## Computed maximum shift of a host atom and outward shift of the neighbours of point defects in crystals that contain germanium

This table holds the maximum shift of a host atom and outward shift of the neighbours that I calculated for 14 point defects in crystals that contain germanium. The calculations were done with PET-OMAD-S in UPET.

| crystal | crystal structure | defect | max. shift of a host atom (Å) | mean outward shift of neighbours (Å) |
|---|---|---|---|---|
| LaRhGe3 | Fmm2 | Ge-on-Rh antisite, +1.2% biaxial strain in the (110) plane, cell of 25 atoms | 0.20 | 0.1 |
| NbWSi3Ge | Amm2 | Ge-on-W antisite, cell of 36 atoms | 0.13 | 0.1 |
| CaGaGe | P6_3/mmc | Ge-on-Ga antisite, cell of 36 atoms | 0.30 | 0.1 |
| MoSiGe | I4mm | Ge-on-Mo antisite, cell of 27 atoms | 0.08 | 0.1 |
| Ti2SiGe | C2/m | Ti-on-Ge antisite, cell of 32 atoms | 0.19 | 0.0 |
| Si2GeSn | P3m1 | Si-on-Ge antisite, cell of 36 atoms | 0.04 | 0.0 |
| Ge2Sn | P3m1 | Ge-on-Sn antisite (site 2 of 2), cell of 24 atoms | 0.16 | -0.1 |
| GeS | R3m | S vacancy, cell of 31 atoms | 0.49 | -0.2 |
| Si3Ge | Cmcm | Ge vacancy, +2.4% biaxial strain in the (010) plane, cell of 31 atoms | 0.28 | -0.2 |
| Si2GeSnC2 | P3m1 | C-on-Ge antisite, cell of 24 atoms | 0.28 | -0.3 |
| Si2GeC | R3m | C-on-Ge antisite, cell of 28 atoms | 0.33 | -0.3 |
| Ge3Sn | Pmn2_1 | Ge vacancy (site 5 of 6), cell of 31 atoms | 0.54 | -0.4 |
| Si9Ge | R3m | Si vacancy (site 8 of 9), cell of 39 atoms | 1.18 | -0.5 |
| SiGe | C2/m | Si vacancy, −1% biaxial strain in the (11-20) plane, cell of 35 atoms | 1.17 | -0.5 |

As a rule, the outward shift of the neighbours is smaller where the maximum shift of a host atom is larger, though not in every case. The Ge-on-Ga antisite in CaGaGe and the Ge-on-Sn antisite in Ge2Sn are an exception. The Ge-on-Ga antisite in CaGaGe has the larger maximum shift of a host atom (0.30 Å against 0.16 Å). Yet its outward shift of the neighbours is larger, at 0.1 Å against -0.1 Å.

Likewise, the Ge-on-Rh antisite in LaRhGe3 does not follow the tendency when compared with the Si-on-Ge antisite in Si2GeSn. With 0.20 Å it has the larger maximum shift of a host atom (against 0.04 Å for the Si-on-Ge antisite in Si2GeSn), while its outward shift of the neighbours is larger than that of the Si-on-Ge antisite in Si2GeSn, at 0.1 Å versus 0.0 Å. Of all the crystals, the Si vacancy in Si9Ge has the largest maximum shift of a host atom, at 1.18 Å, and the Si-on-Ge antisite in Si2GeSn has the smallest, at 0.04 Å.